For 8 crystals that contain ruthenium, we compute the Fermi velocity and density of states near the Fermi level with PBE, using FLEUR, and collect the results in the table below. The column for mean atomic mass needs no calculation, since the formula alone determines it.

```
crystal              mean Fermi velocity (×10⁵ m/s)  DOS within 0.2 eV of the Fermi level (states/eV per atom)  mean atomic mass (u)
ZnNiRuSn (P4mm)                                5.01                                                        0.4                    86
ZrRuSi2 (P4/mmm)                               5.03                                                        0.5                    62
TaNbRu2 (Pmmm)                                 4.02                                                        1.1                   119
FeRu (Cmmm)                                    3.62                                                        1.3                    78
Ru2P (antifluorite)                            4.80                                                        1.3                    78
CuRu (WC type)                                 3.48                                                        1.3                    82
TaAgRu2 (Heusler)                              2.88                                                        1.4                   123
IrRu (CsCl type)                               3.44                                                        1.8                   147
```

As a rule, the table shows a lower density of states near the Fermi level for crystals whose Fermi velocity is higher. ZrRuSi2 does not follow this trend. Its Fermi velocity is higher than that of ZnNiRuSn (5.03 ×10⁵ m/s against 5.01 ×10⁵ m/s), but its density of states near the Fermi level is higher (0.5 states/eV per atom against 0.4 states/eV per atom). ZrRuSi2 has the highest Fermi velocity in the table (5.03 ×10⁵ m/s), and TaAgRu2 has the lowest Fermi velocity (2.88 ×10⁵ m/s).